### Computed volume per atom and effective hole mass for crystals that contain magnesium

This table gives calculated volume per atom and effective hole mass for 7 crystals that contain magnesium. The calculations used PBEsol and were run in VASP. Values of the mean atomic mass come from the chemical formula alone and are not outputs of the calculations.

| crystal | structure | volume per atom (Å³) | hole mass (mₑ) | mean atomic mass (u) |
|---|---|---|---|---|
| Mg2ZnCd4Se7 | R3m | 26.8 | 0.3 | 80 |
| MgCdTeSe | I2_12_12_1 | 30.3 | 0.3 | 86 |
| MgZn4Se2S3 | R3m | 21.1 | 0.4 | 54 |
| MgZn3Se2S2 | P3m1 | 21.6 | 0.4 | 55 |
| Mg3Zn2Cd5Se4S6 | P1 | 24.1 | 0.7 | 64 |
| MgSc4CdO8 | F-43m | 12.4 | 1.1 | 32 |
| Mg2GaAuS4 | I-42m | 21.5 | 2.0 | 55 |

In most cases, a crystal with a higher mean atomic mass than another also has the larger volume per atom of the two. At 30.3 Å³, MgCdTeSe has the largest volume per atom in the table, and MgSc4CdO8, at 12.4 Å³, has the smallest.